# Crystals of two elements, with calculated effective electron masses

The data cover 14 crystals of two elements. Their effective electron masses were computed in GPAW at the LDA level. Atomic positions and cells were relaxed beforehand with r2SCAN+D3(BJ). No calculation was needed for the mean atomic mass. The formula determines it.

| crystal | mean atomic mass (u) | electron mass (mₑ) |
|---|---|---|
| SeO2 (Aea2) | 37 | 1.258 |
| CdCl2 (R-3m) | 61 | 0.725 |
| SiSe2 (Ibam) | 62 | 0.648 |
| SiBr4 (P2_1/c) | 70 | 0.549 |
| PtO2 (CdI2 type) | 76 | 0.866 |
| AuCl3 (P2_1/c) | 76 | 1.794 |
| GeBr4 (P2_1/c) | 78 | 1.573 |
| InBr3 (C2/m) | 89 | 0.371 |
| SnSe2 (Ibam) | 92 | 0.481 |
| BiBr3 (C2/m) | 112 | 0.635 |
| HgS (Pnma) | 116 | 0.325 |
| SbI3 (R-3) | 126 | 0.518 |
| HgI2 (P4_2/nmc) | 151 | 0.192 |
| Bi2Te3 (R-3m) | 160 | 0.095 |

The mean atomic mass mostly falls as the effective electron mass rises. Crystals with a larger effective electron mass usually show a lower mean atomic mass. Against the trend, the mean atomic mass of GeBr4 is higher than that of SiSe2, at 78 u against 62 u. This holds although the effective electron mass of GeBr4 is larger, at 1.573 mₑ against 0.648 mₑ. Among these crystals, the effective electron mass is largest for AuCl3 (1.794 mₑ). It is smallest for Bi2Te3 (0.095 mₑ).